Poisson's ratio, Debye temperature and minimum optical phonon frequency across a set of crystals that contain antimony

These 15 crystals that contain antimony are listed with their Poisson's ratio, Debye temperature and minimum optical phonon frequency, which we calculated with r2SCAN in the unnamed plane-wave code.

```
crystal                Poisson's ratio  elastic Debye temperature (K)  min. optical phonon at Γ (cm⁻¹)
AlGa3In2Sb6 (P3m1)                0.26                            241                            26.63
Ir2Sb (antifluorite)              0.35                            273                           156.15
In2AuSb3 (Imm2)                   0.42                            113                            31.64
FeSbI (Pmn2_1)                    0.18                            318                            96.76
ScPtSb (half-Heusler)             0.29                            304                           153.70
Na6BiSb (P-6m2)                   0.23                            214                            43.26
B4SbAsP2 (Cm)                     0.14                            737                           141.64
LaPtSb (P-6m2)                    0.35                            201                           -38.64
GaIn2SbAs2 (P3m1)                 0.27                            248                            35.89
BaCd2Sb2 (P-3m1)                  0.29                            185                            41.62
ZnGeSb2 (I-42d)                   0.25                            260                            54.83
NiSb (NiAs type)                  0.30                            333                           131.42
In4SbAsP2 (Amm2)                  0.29                            253                            38.23
InBSbP (R3m)                      0.24                            360                            68.32
TaNbSb2 (Imm2)                    0.33                            276                           102.23
```

Ir2Sb has the highest minimum optical phonon frequency in the table, 156.15 cm⁻¹, while LaPtSb has the lowest, -38.64 cm⁻¹. As the minimum optical phonon frequency goes up, the Debye temperature mostly goes up with it. Take Ir2Sb and InBSbP: the minimum optical phonon frequency is higher for Ir2Sb (156.15 cm⁻¹ against 68.32 cm⁻¹), but the Debye temperature is lower (273 K against 360 K).

In this table, a negative phonon frequency stands for an imaginary one. An imaginary frequency means the structure is not stable in this form.